This table covers 6 films with (0001) faces that contain selenium. Their band gap and mean nearest-neighbour distance were calculated in GPAW at the PBEsol level.

```
crystal         crystal structure                     film  band gap (eV)  mean nearest-neighbour distance (Å)
NaMo3Se3(0001)             P6_3/m                    6.7 Å            0.0                                 2.61
Te5Se2(0001)                    –  14 Å, Se at the surface            0.0                                 2.67
InMo3Se3(0001)             P6_3/m                   11.2 Å            0.0                                 2.64
Te2Se(0001)                     –  12 Å, Se at the surface            0.0                                 2.93
Ga2Se3(0001)               P6_122                    9.6 Å            1.2                                 2.39
Se2C5O8(0001)                   –   8 Å, Se at the surface            1.5                                 1.43
```

The largest mean nearest-neighbour distance in the table belongs to Te2Se(0001) (2.93 Å), the smallest to Se2C5O8(0001) (1.43 Å). Across the table, band gap and mean nearest-neighbour distance mostly move in opposite directions, a larger band gap usually meaning a smaller mean nearest-neighbour distance.